### Calculated values of ionisation energy and band gap for films with (11-20) faces that contain phosphorus

Here we gather the calculated ionisation energy and band gap of 7 films with (11-20) faces that contain phosphorus. Every value was obtained with PBEsol+D3(BJ) using GPAW 26.7.0. Before these calculations, the crystal structures had been relaxed with a different method, namely r2SCAN.

| crystal | crystal structure | film | ionisation energy (eV) | band gap (eV) |
|---|---|---|---|---|
| Al2InP3(11-20) | P3m1 | 4.0 Å | 5.79 | 2.2 |
| Al2GaAs2P(11-20) | P3m1 | 4.0 Å | 5.68 | 1.9 |
| InP(11-20) | wurtzite | 8.4 Å | 5.40 | 1.5 |
| Ga2AsP(11-20) | R3m | 7.8 Å | 5.15 | 1.1 |
| GaInSbP(11-20) | P3m1 | 8.4 Å | 4.89 | 1.0 |
| AlInSbP(11-20) | R3m | 10.7 Å | 4.94 | 0.8 |
| InBP2(11-20) | R3m | 5.4 Å | 4.21 | 0.2 |

Of all the crystals in the table, Al2InP3(11-20) has the largest band gap, at 2.2 eV, whereas InBP2(11-20) has the smallest band gap, at 0.2 eV. The table suggests that the ionisation energy follows the band gap in the same direction, so that a larger band gap generally goes along with a higher ionisation energy. GaInSbP(11-20) and AlInSbP(11-20) run against this tendency. GaInSbP(11-20) has the larger band gap (1.0 eV against 0.8 eV), while its ionisation energy of 4.89 eV is lower than the 4.94 eV of AlInSbP(11-20). Averaged over the 3 crystals that contain aluminium, the band gap comes to 1.6 eV. The remaining crystals give a mean of 1.0 eV.